## Crystals of space group Imm2, calculated minimum direct gap and shear modulus

Calculations with PBE in VASP gave the minimum direct gap and shear modulus of 10 crystals of space group Imm2, which are listed here. The mean atomic mass is derived from the formula of each crystal and is not a calculated quantity.

| crystal | minimum direct gap (eV) | mean atomic mass (u) | shear modulus (GPa) |
|---|---|---|---|
| Al3SbP2 | 0.750 | 44.1 | 39.67 |
| B3SbP2 | 0.792 | 36.0 | 127.23 |
| Al3Sb2As | 1.013 | 66.6 | 31.81 |
| Al3SbAs2 | 1.146 | 58.8 | 35.42 |
| Zn4HgTeSe4 | 0.366 | 90.6 | 22.53 |
| Al2InP3 | 1.686 | 43.6 | 41.28 |
| MgCd2Te2S | 0.871 | 89.4 | 14.15 |
| Ga3SbP2 | 0.412 | 65.5 | 41.85 |
| AlGa2N3 | 2.280 | 34.7 | 108.20 |
| AlGa2P3 | 1.971 | 43.2 | 49.79 |

At 127.23 GPa, the shear modulus of B3SbP2 is the highest in the set. That of MgCd2Te2S, 14.15 GPa, is the lowest. As a rule, though with exceptions, the crystals with a higher shear modulus have a lower mean atomic mass.

The tendency does not hold for Ga3SbP2 and Al3SbP2. The shear modulus of Ga3SbP2 is higher, 41.85 GPa against 39.67 GPa, but its mean atomic mass, 65.5 u, is higher than that of Al3SbP2, 44.1 u. In the series B3SbP2 127.23 GPa, Al3SbP2 39.67 GPa, Ga3SbP2 41.85 GPa, one element is replaced by the next one down its group, but the shear modulus neither rises nor falls throughout.